## Point defects in crystals that contain oxygen: maximum atomic spin moment, change in volume per atom and distance to the site's neighbours

Calculations with PBE in Quantum ESPRESSO gave the maximum atomic spin moment, change in volume per atom and distance to the site's neighbours shown here. The set covers 11 point defects in crystals that contain oxygen.

| crystal | crystal structure | defect | max. spin moment of an atom (μB) | change in volume (%) | mean distance to neighbours (Å) |
|---|---|---|---|---|---|
| Hf3TiO8 | I-42m | Ta-doped, cell of 24 atoms | 0.33 | -1.05 | 2.136 |
| FeBO3 | R-3c | Ni-doped, cell of 40 atoms | 3.73 | -0.75 | 2.057 |
| MgZnO2 | P-6m2 | N-doped, cell of 32 atoms | 0.37 | 0.24 | 2.074 |
| WMoO6 | P4mm | 8.33% N | 0.44 | 0.28 | 1.812 |
| Ba2ZrTiO6 | P4mm | N-doped, cell of 40 atoms | 0.54 | 0.72 | 2.161 |
| Mg2GeSnO6 | R3 | Bi-doped, cell of 40 atoms | 0.17 | 1.46 | 2.244 |
| La2O3 | P-3m1 | Ba-doped, cell of 30 atoms | 0.09 | 2.08 | 2.749 |
| HfO2 | P2_1/c | P-doped, cell of 24 atoms | 0.37 | 2.19 | 2.524 |
| LiAlO2 | P4_12_12 | 12.5% N | 0.56 | 2.32 | 1.993 |
| SiO2 | I-42d | Ag-doped, cell of 24 atoms | 0.74 | 4.36 | 2.034 |
| Ba2ScTaO6 | Amm2 | 8.33% P | 0.36 | 6.93 | 2.442 |

Of all entries, Ba-doped La2O3 shows the largest distance to the site's neighbours, 2.749 Å. At the other end is WMoO6 with 8.33% N, with 1.812 Å. A larger maximum atomic spin moment usually goes with a smaller distance to the site's neighbours in this table. The trend fails for Ni-doped FeBO3 against WMoO6 with 8.33% N. Maximum atomic spin moment: 3.73 μB and 0.44 μB. Distance to the site's neighbours: 2.057 Å and 1.812 Å. The distance to the site's neighbours of Ni-doped FeBO3 is larger despite the larger maximum atomic spin moment. P-doped HfO2 and Ta-doped Hf3TiO8 are another exception. P-doped HfO2 has the larger maximum atomic spin moment, 0.37 μB against 0.33 μB. Yet its distance to the site's neighbours is larger, 2.524 Å against 2.136 Å.